Worked example: mean nearest-neighbour distance and density of crystals of space group R-3m

In this example, 9 crystals of space group R-3m are compared. Their mean nearest-neighbour distance and density were calculated with PET-OMAD-S+D3(BJ), using UPET 0.3.1. It should be kept in mind that the mean atomic mass follows from the formula and is not a result of the calculations.

```
crystal    mean nearest-neighbour distance (Å)  mean atomic mass (u)  density (g/cm³)
Bi2S3                                     2.75                 102.8             7.09
YIn3N4                                    2.33                  61.2             8.01
LaOF                                      2.45                  58.0             6.00
Sr2HgB2O6                                 1.69                  44.9             5.90
YSc6N7                                    2.24                  32.6             4.80
Sc6GaN7                                   2.19                  31.3             4.89
MgTiN2                                    2.08                  25.0             4.41
LiCoO2                                    1.94                  24.5             5.28
NaAlO2                                    2.02                  20.5             3.68
```

The largest mean nearest-neighbour distance in the table is found for Bi2S3 (2.75 Å), and the smallest mean nearest-neighbour distance for Sr2HgB2O6 (1.69 Å). A larger mean nearest-neighbour distance mostly goes with a higher mean atomic mass in this table, but not in every case. Not all crystals follow the trend, as MgTiN2 and Sr2HgB2O6 show. The mean nearest-neighbour distance is larger for MgTiN2 (2.08 Å versus 1.69 Å), but the mean atomic mass of MgTiN2, 25.0 u, is lower than that of Sr2HgB2O6, 44.9 u.